**Computed surface energy, density of states near the Fermi level and mean nearest-neighbour distance of selected films with (0001) faces**

This brief collects calculated values of surface energy, density of states near the Fermi level and mean nearest-neighbour distance for 7 films with (0001) faces. All calculations were done with r2SCAN in GPAW.

| crystal | crystal structure | film | surface energy (J/m²) | DOS within 0.2 eV of the Fermi level (states/eV per atom) | mean nearest-neighbour distance (Å) |
|---|---|---|---|---|---|
| Zr(0001) | P6/mmm | 11.4 Å | 2.172 | 1.0 | 2.9873 |
| WMo2(0001) | CdI2 type | 8.2 Å | 3.340 | 0.8 | 2.5805 |
| Li(0001) | hcp | 10.0 Å | 0.504 | 0.5 | 3.0263 |
| Al(0001) | P6_3/mmc | 16.5 Å | 0.927 | 0.4 | 2.8125 |
| Ag(0001) | P6_3/mmc | 7.0 Å | 0.941 | 0.3 | 2.8836 |
| Cu3Sn(0001) | P6_3/mmc | 8.5 Å | 1.017 | 0.3 | 2.6107 |
| Bi(0001) | R-3m | 15.5 Å | 0.170 | 0.1 | 3.0743 |

The mean nearest-neighbour distance ranges from 2.5805 Å for WMo2(0001) to 3.0743 Å for Bi(0001). In most cases, a crystal whose mean nearest-neighbour distance is larger has a lower surface energy. For Zr(0001) and Al(0001), the relation is reversed. The mean nearest-neighbour distance of Zr(0001) is larger (2.9873 Å against 2.8125 Å), but its surface energy is higher (2.172 J/m² against 0.927 J/m²).